## Density, Young's modulus, elastic constant C13 and elastic constant C12 in crystals that contain molybdenum

The table lists density, Young's modulus, elastic constant C13 and elastic constant C12 for 7 crystals that contain molybdenum. All values were calculated with PET-MAD-S 1.6 in UPET.

| crystal | density (g/cm³) | Young's modulus (GPa) | C13 (GPa) | C12 (GPa) |
|---|---|---|---|---|
| W2MoN3 (P-62c) | 13.866 | 340.8 | 229 | 202.1 |
| HfWMoC2 (R3m) | 12.848 | 335.2 | 171 | 142.7 |
| MoB2 (P6/mmm) | 7.431 | 351.0 | 153 | 88.8 |
| HfMoC (P31m) | 11.265 | 286.6 | 150 | 141.5 |
| Nb2Mo2As3C (P3m1) | 8.404 | 299.7 | 138 | 88.7 |
| W2Mo5 (R-3m) | 12.663 | 258.1 | 129 | 125.6 |
| Sr2WMoO8 (I-4) | 5.519 | 86.8 | 49 | 65.2 |

W2MoN3 has the highest density in the table, at 13.866 g/cm³. Sr2WMoO8 has the lowest density, at 5.519 g/cm³. As a rule, a higher elastic constant C12 goes with a higher density. Some crystals may not follow it. MoB2 goes against this. Its elastic constant C12 is higher than that of Nb2Mo2As3C, 88.8 GPa against 88.7 GPa. Yet its density is lower: 7.431 g/cm³ against 8.404 g/cm³.

Keep in mind one limit. These calculations cannot tell whether every crystal here can be made. Some of them exist only on paper.